Table of volume per atom and minimum direct gap for crystals of three elements

The table lists the volume per atom and minimum direct gap of 10 crystals of three elements, calculated with LDA in VASP 6.6.1.

| crystal | volume per atom (Å³) | minimum direct gap (eV) |
|---|---|---|
| MgHfN2 (P3m1) | 11.99 | 3.159 |
| GaBN2 (P-62m) | 10.86 | 2.199 |
| TiSi3Ge4 (P-43m) | 21.76 | 0.509 |
| Zn3SeS2 (Imm2) | 19.62 | 1.790 |
| Y2InN3 (P-3m1) | 13.42 | 0.756 |
| Al2GaN3 (I4/mmm) | 8.49 | 3.585 |
| K5TeCl3 (P-62m) | 43.13 | 0.390 |
| Si3GeC2 (Cmc2_1) | 13.01 | 1.360 |
| Cs2PdC2 (P-3m1) | 26.99 | 1.679 |
| WMoS4 (P-6m2) | 17.10 | 1.615 |

Crystals with a larger volume per atom tend to have a smaller minimum direct gap. An exception is Zn3SeS2. With a larger volume per atom than Si3GeC2 (19.62 Å³ and 13.01 Å³), it has the larger minimum direct gap (1.790 eV and 1.360 eV). For the 4 entries that contain nitrogen, the mean minimum direct gap comes to 2.425 eV. For the rest it is 1.224 eV. LDA typically underestimates volumes slightly. The densities are therefore slightly overestimated.